### Crystals that contain molybdenum: elastic constant C12, shear modulus and mean nearest-neighbour distance

The values in the following table are the elastic constant C12, shear modulus and mean nearest-neighbour distance of 12 crystals that contain molybdenum. I obtained them from PET-MAD-S 1.6 calculations carried out in UPET 0.3.1.

| crystal | structure | C12 (GPa) | shear modulus (GPa) | mean nearest-neighbour distance (Å) |
|---|---|---|---|---|
| TaWMo2N4 | P3m1 | 183.4 | 61 | 1.9601 |
| WMoO4 | P-42_1m | 260.6 | 132 | 1.9858 |
| TaMoN2 | P-3m1 | 171.2 | 184 | 2.2027 |
| Hf2Mo3C5 | R-3m | 188.1 | 147 | 2.2055 |
| Nb5MoB3C3 | P3m1 | 205.9 | 97 | 2.2271 |
| La2VMoN4 | P-6m2 | 100.4 | 107 | 2.2453 |
| ZrMoSiC | R3m | 124.2 | 93 | 2.3007 |
| AlMo6Sn | Pm-3 | 93.4 | 118 | 2.5268 |
| IrMo7 | Pm-3 | 113.7 | 99 | 2.5454 |
| Mo2Si3Ge | P4mm | 104.2 | 171 | 2.5765 |
| TiMo2 | I4/mmm | 95.7 | 73 | 2.7090 |
| TaMo2 | P-3m1 | 116.3 | 83 | 2.7536 |

A larger mean nearest-neighbour distance mostly goes with a lower elastic constant C12 in this table. The tendency does not hold for TaMo2 and AlMo6Sn: with 2.7536 Å the mean nearest-neighbour distance of TaMo2 is larger than the 2.5268 Å of AlMo6Sn, while the elastic constant C12 of TaMo2, 116.3 GPa, is higher than that of AlMo6Sn, 93.4 GPa. The elastic constant C12 ranges from 93.4 GPa for AlMo6Sn to 260.6 GPa for WMoO4.